# Data memo: distance to the site's neighbours, change in volume per atom and gap between filled and empty levels of point defects in crystals that contain niobium

Scope: 6 point defects in crystals that contain niobium. Quantities: distance to the site's neighbours, change in volume per atom and gap between filled and empty levels. Method: PBEsol, run in VASP.

<table>
<tr><th>crystal</th><th>crystal structure</th><th>defect</th><th>mean distance to neighbours (Å)</th><th>change in volume (%)</th><th>gap between filled and empty levels (eV)</th></tr>
<tr><td>ScNbO4</td><td>P2/c</td><td>25% V</td><td>1.911</td><td>−2.21</td><td>2.4</td></tr>
<tr><td>LiNbF6</td><td>R-3</td><td>4.17% O</td><td>1.994</td><td>−0.70</td><td>0.8</td></tr>
<tr><td>Li2TaNbO6</td><td>R3</td><td>Ni-doped, cell of 40 atoms</td><td>2.118</td><td>0.10</td><td>0.0</td></tr>
<tr><td>Li2NbAsO6</td><td>R3</td><td>Mo-doped, cell of 40 atoms</td><td>1.956</td><td>0.38</td><td>0.2</td></tr>
<tr><td>K2NbSbO6</td><td>Amm2</td><td>16.7% N</td><td>2.022</td><td>1.84</td><td>0.0</td></tr>
<tr><td>K2TaNbO6</td><td>Pm</td><td>8.33% P</td><td>2.447</td><td>9.58</td><td>0.0</td></tr>
</table>

Sorting by gap between filled and empty levels shows a tendency: a larger gap between filled and empty levels is usually paired with a smaller distance to the site's neighbours. LiNbF6 with 4.17% O departs from the tendency relative to Mo-doped Li2NbAsO6: a larger gap between filled and empty levels (0.8 eV against 0.2 eV) with a larger distance to the site's neighbours (1.994 Å against 1.956 Å).